Computed minimum direct gap and effective electron mass for crystals that contain oxygen

The table holds 14 crystals that contain oxygen. It lists their minimum direct gap and effective electron mass. SIESTA was used to compute these with PBEsol. The mean atomic mass is a property of the formula. The calculations do not produce it.

| crystal | minimum direct gap (eV) | mean atomic mass (u) | electron mass (mₑ) |
|---|---|---|---|
| AlIn3O6 (R3) | 1.8 | 47 | 0.20 |
| SrAl2SnO6 (R32) | 0.5 | 36 | 0.24 |
| Mg3Zn4O7 (Imm2) | 1.7 | 32 | 0.24 |
| Na2O (antifluorite) | 1.9 | 21 | 0.30 |
| Sr2HfSnO6 (I4/m) | 4.1 | 57 | 0.38 |
| Ba3Zr2HfO9 (P4/mmm) | 3.4 | 61 | 0.47 |
| Y2O3 (Ia-3) | 4.2 | 45 | 0.53 |
| Ca2ZrTiO6 (P4/mmm) | 2.5 | 32 | 0.55 |
| Zr4HfO10 (R-3m) | 3.7 | 47 | 0.80 |
| ZrHf2TiO8 (P2) | 3.0 | 52 | 0.82 |
| SnSiO3 (R-3) | 3.0 | 39 | 0.83 |
| La2LuYO6 (P3m1) | 4.2 | 64 | 1.00 |
| SrSc2TiO6 (R32) | 2.4 | 32 | 1.06 |
| Sr2HfTiO6 (Pmm2) | 2.9 | 50 | 1.77 |

The mean atomic mass mostly grows with the minimum direct gap. A few crystals may break this pattern. Compare Y2O3 with ZrHf2TiO8. The minimum direct gap is larger for Y2O3, at 4.2 eV against 3.0 eV. The mean atomic mass of Y2O3, 45 u, is nevertheless lower than that of ZrHf2TiO8, 52 u.

Compare also Na2O with SrAl2SnO6. The minimum direct gap is larger for Na2O, at 1.9 eV against 0.5 eV. The mean atomic mass does not follow. For Na2O it is 21 u, and for SrAl2SnO6 it is 36 u, so it is lower for Na2O. Consider the 5 crystals that contain hafnium. On average their minimum direct gap is 3.4 eV. The other crystals average 2.5 eV.